# Density of states near the Fermi level and net spin moment per atom for sheets that contain manganese, as calculated

The following table holds 8 sheets that contain manganese. For each of them the density of states near the Fermi level and net spin moment per atom were calculated with LDA, and the program used was CP2K 2026.2. We did not relax the structures with the same method: that step had already been done with rev-vdW-DF2.

```
crystal            form  DOS within 0.2 eV of the Fermi level (states/eV per atom)  net moment per atom (μB)
MnOF           2 layers                                                      0.250                      1.33
MnCrP2S6       2 layers                                                      0.267                      0.70
MnPSe3     single layer                                                      0.346                      0.94
MnNiSe2        2 layers                                                      0.508                      0.82
TiMnS2Br2  single layer                                                      0.509                      0.80
MnNiTe2    single layer                                                      0.576                      0.88
MnInPCl    single layer                                                      0.633                      0.74
TiMnSe3    single layer                                                      0.642                      0.93
```

The density of states near the Fermi level is highest for TiMnSe3, at 0.642 states/eV per atom, and lowest for MnOF, at 0.250 states/eV per atom. Knowing the net spin moment per atom of a crystal in this table tells us little about its density of states near the Fermi level. A similar net spin moment per atom does not guarantee a similar density of states near the Fermi level. MnPSe3 has 0.94 μB and TiMnSe3 has 0.93 μB, but their densities of states near the Fermi level are 0.346 states/eV per atom and 0.642 states/eV per atom.